**The band gaps of crystals of space group P6_3mc that contain selenium from calculation**

Collected below are the band gaps of 6 crystals of space group P6_3mc that contain selenium, obtained from LDA calculations carried out with FLEUR. Geometries were taken from an earlier relaxation with r2SCAN+D3(BJ). Strictly speaking, the mean atomic mass is not an outcome of the calculations but a consequence of the composition given by the formula.

| crystal | mean atomic mass (u) | band gap (eV) |
|---|---|---|
| WTeSe | 130 | 0.79 |
| WSeS | 98 | 0.87 |
| Ga2TeSe | 87 | 0.39 |
| SnSeS | 77 | 0.59 |
| GaInSeS | 74 | 0.67 |
| NiSe2 | 72 | 0.00 |

The largest band gap in the table, 0.87 eV, belongs to WSeS, whereas NiSe2 has the smallest, 0.00 eV. Broadly speaking, mean atomic mass and band gap move together: the crystals whose mean atomic mass is higher mostly show a larger band gap. Counter to this trend, the mean atomic mass of Ga2TeSe (87 u) is higher than that of GaInSeS (74 u), and yet the band gap of Ga2TeSe (0.39 eV) is smaller than that of GaInSeS (0.67 eV).